### Data on minimum direct gaps for crystals that contain sodium

This table contains calculated minimum direct gaps for 7 crystals that contain sodium. Method: HSE06. Program: Quantum ESPRESSO 7.5. The crystal structures were relaxed beforehand with LDA. Mean atomic masses are taken from the formulas, not from the calculations.

```
crystal              minimum direct gap (eV)  mean atomic mass (u)
BaNaZrTaO6 (F-43m)                     4.253                    53
BaNaZrNbO6 (F-43m)                     3.813                    44
Na2S (antifluorite)                    3.681                    26
NaF (rock salt)                        8.911                    21
NaF (P6_3/mmc)                         7.930                    21
NaF (zinc blende)                      7.865                    21
KNaH2 (P4/mmm)                         3.723                    16
```

Across the table, the minimum direct gap ranges from 3.681 eV for Na2S to 8.911 eV for NaF (rock salt). No clear relation between mean atomic mass and minimum direct gap is seen in this table. Averaged over the 3 crystals that contain fluorine, the minimum direct gap is 8.235 eV. Over the others it is 3.868 eV.